The following table gives calculated values for 12 crystals of space group I-4. The band gap and effective hole mass were computed with LDA, and all runs were performed with GPAW 26.7.0. The geometries were not relaxed in the present calculations. They had been relaxed earlier with PBEsol.

```
crystal,band gap (eV),hole mass (mₑ)
Li2AlGaTe4,1.728,0.373
GaCuI4,1.613,0.688
Ca2TiGeN4,2.739,2.017
LiSiBSe4,2.651,0.536
Ga4InN5,1.328,0.306
MgAg2SiTe4,0.723,0.219
LiSiBS4,3.299,0.599
MgAg2SiS4,1.606,1.070
WMoPb2O8,2.638,1.355
AlInCu2Te4,0.434,0.130
Ga4InP5,1.436,0.186
SiGeS4,2.159,1.085
```

Of the crystals in the table, LiSiBS4 has the largest band gap, at 3.299 eV, and AlInCu2Te4 the smallest, at 0.434 eV. In general, the larger the effective hole mass, the larger the band gap, with some exceptions. The comparison of MgAg2SiS4 with LiSiBSe4 runs against this tendency. Although the effective hole mass of MgAg2SiS4 is larger, at 1.070 mₑ compared with 0.536 mₑ, its band gap of 1.606 eV is smaller than the 2.651 eV of LiSiBSe4. The 3 crystals that contain tellurium have a mean band gap of 0.962 eV, compared with 2.163 eV for the others.